# Calculated density of states near the Fermi level, density, formation energy and maximum zone-centre phonon frequency without LO shift of crystals that contain ruthenium

For 11 crystals that contain ruthenium we list here the density of states near the Fermi level, density, formation energy and maximum zone-centre phonon frequency without LO shift, which were obtained from calculations with r2SCAN, carried out in the unnamed plane-wave code.

| crystal | DOS within 0.2 eV of the Fermi level (states/eV per atom) | density (g/cm³) | formation energy (eV/atom) | max. phonon at Γ, no LO shift (cm⁻¹) |
|---|---|---|---|---|
| Cu2Ru (CdI2 type) | 0.8 | 10.21 | 0.20 | 240.8 |
| CuAgIrRu (P3m1) | 0.7 | 13.56 | 0.19 | 254.0 |
| Ta2CuRu (I4/mmm) | 0.7 | 14.38 | -0.09 | 223.2 |
| TaNbRuW (F-43m) | 0.4 | 14.39 | -0.13 | 249.8 |
| VRuN2 (P-6m2) | 0.7 | 8.15 | -0.22 | 615.2 |
| TaRuGe (P4/nmm) | 0.6 | 12.34 | -0.32 | 269.6 |
| TiNbRuMo (F-43m) | 0.8 | 9.01 | -0.39 | 265.4 |
| Ti2RuMo (P4/mmm) | 0.8 | 8.08 | -0.45 | 330.9 |
| AlRu (CsCl type) | 0.8 | 8.02 | -0.72 | 323.1 |
| Ti2RuC2N (P-3m1) | 0.7 | 6.61 | -0.74 | 632.6 |
| ZrNb2RuN4 (P-6m2) | 0.5 | 8.31 | -0.81 | 639.5 |

Comparing the maximum zone-centre phonon frequency without LO shift with the formation energy, one finds that a higher maximum zone-centre phonon frequency without LO shift goes with a lower formation energy in most of the table. A departure from this tendency is seen for VRuN2 and TiNbRuMo. Of the two, VRuN2 has the higher maximum zone-centre phonon frequency without LO shift, 615.2 cm⁻¹ compared with 265.4 cm⁻¹, whereas its formation energy, -0.22 eV/atom, is higher than the -0.39 eV/atom of TiNbRuMo. Averaged over the 3 crystals that contain nitrogen, the maximum zone-centre phonon frequency without LO shift comes to 629.1 cm⁻¹, compared with 269.6 cm⁻¹ for the remainder. The maximum zone-centre phonon frequencies without LO shift range from 223.2 cm⁻¹ for Ta2CuRu up to 639.5 cm⁻¹ for ZrNb2RuN4.